For 10 crystals of space group P4/mmm we compute the mean nearest-neighbour distance, Poisson's ratio, elastic constant C13 and bulk modulus with PET-MAD-S 1.6 in UPET. The table gives the values.

| crystal | mean nearest-neighbour distance (Å) | Poisson's ratio | C13 (GPa) | bulk modulus (GPa) |
|---|---|---|---|---|
| Ti3NbN4 | 2.1112 | 0.29 | 112 | 264.4 |
| Sc2AlN3 | 2.1161 | 0.17 | 112 | 207.5 |
| InPt6As | 2.7922 | 0.41 | 164 | 187.2 |
| Y2Sc5AlN8 | 2.1943 | 0.19 | 91 | 181.2 |
| InPt6Bi | 2.8479 | 0.35 | 146 | 177.3 |
| LuIn2Si | 2.9982 | 0.30 | 46 | 67.5 |
| LaSc2S4I | 2.6169 | 0.42 | 30 | 50.4 |
| Li4PbSe2I2 | 2.6852 | 0.29 | 16 | 24.6 |
| Cs2YAgCl6 | 2.8048 | 0.28 | 7 | 22.1 |
| CsGeI2Cl | 3.0417 | 0.26 | 11 | 21.4 |

- CsGeI2Cl has the largest mean nearest-neighbour distance in the table (3.0417 Å), and Ti3NbN4 has the smallest mean nearest-neighbour distance (2.1112 Å).
- The table shows a tendency for the bulk modulus to decrease as the mean nearest-neighbour distance increases.
- A case that does not fit is the comparison of InPt6Bi (mean nearest-neighbour distance 2.8479 Å, bulk modulus 177.3 GPa) with Li4PbSe2I2 (mean nearest-neighbour distance 2.6852 Å, bulk modulus 24.6 GPa), where the larger mean nearest-neighbour distance is accompanied by a higher bulk modulus.
- The mean nearest-neighbour distance barely separates InPt6As (2.7922 Å) from Cs2YAgCl6 (2.8048 Å), while the bulk modulus does: 187.2 GPa against 22.1 GPa.